The mean nearest-neighbour distance, effective electron mass and effective hole mass in this table were calculated for 15 crystals that contain indium with PBE+D3(BJ). The calculations were run in VASP. The mean atomic mass is included for comparison. It follows from the formula and was not calculated.

<table>
<tr><th>crystal</th><th>structure</th><th>mean nearest-neighbour distance (Å)</th><th>electron mass (mₑ)</th><th>mean atomic mass (u)</th><th>hole mass (mₑ)</th></tr>
<tr><td>GaIn3S4</td><td>Cm</td><td>2.456</td><td>0.2</td><td>68</td><td>0.28</td></tr>
<tr><td>In4SeS3</td><td>R3m</td><td>2.567</td><td>0.1</td><td>79</td><td>0.20</td></tr>
<tr><td>ZnIn2S4</td><td>R3m</td><td>2.445</td><td>0.1</td><td>60</td><td>0.28</td></tr>
<tr><td>AlGa4In3S8</td><td>P3m1</td><td>2.413</td><td>0.2</td><td>57</td><td>0.42</td></tr>
<tr><td>GaIn3Se4</td><td>P2_1/m</td><td>2.588</td><td>0.1</td><td>91</td><td>0.13</td></tr>
<tr><td>Ga3InSeS3</td><td>P3m1</td><td>2.426</td><td>0.2</td><td>62</td><td>0.35</td></tr>
<tr><td>Ga2In2TeSe3</td><td>Cm</td><td>2.558</td><td>0.1</td><td>92</td><td>0.12</td></tr>
<tr><td>InB6N7</td><td>Fmm2</td><td>1.482</td><td>0.5</td><td>20</td><td>1.19</td></tr>
<tr><td>InSbI6</td><td>R3</td><td>2.955</td><td>0.9</td><td>125</td><td>1.17</td></tr>
<tr><td>GaIn3Te2S2</td><td>P3m1</td><td>2.650</td><td>0.1</td><td>92</td><td>0.23</td></tr>
<tr><td>GaInS2</td><td>P-6m2</td><td>2.441</td><td>0.2</td><td>62</td><td>0.37</td></tr>
<tr><td>Ga2InBN4</td><td>Cm</td><td>1.777</td><td>0.2</td><td>40</td><td>0.42</td></tr>
<tr><td>Ga7InSe8</td><td>P3m1</td><td>2.486</td><td>0.1</td><td>77</td><td>0.19</td></tr>
<tr><td>LiInCl4</td><td>R-3m</td><td>2.421</td><td>0.5</td><td>44</td><td>1.11</td></tr>
<tr><td>InBi3Se3S3</td><td>R3m</td><td>2.788</td><td>0.2</td><td>107</td><td>0.58</td></tr>
</table>

Of all entries, InB6N7 has the smallest mean nearest-neighbour distance at 1.482 Å, and InSbI6 the largest at 2.955 Å. In general, the mean nearest-neighbour distance tends to be larger where the mean atomic mass is higher, though not in every case. Not every pair follows the pattern. For Ga3InSeS3 and ZnIn2S4, the mean atomic masses are 62 u and 60 u, so Ga3InSeS3 has the higher mean atomic mass, yet the mean nearest-neighbour distances are 2.426 Å and 2.445 Å, and the mean nearest-neighbour distance of Ga3InSeS3 is the smaller one. Whether each of these crystals can actually be made is not decided by such calculations, and some exist only on paper.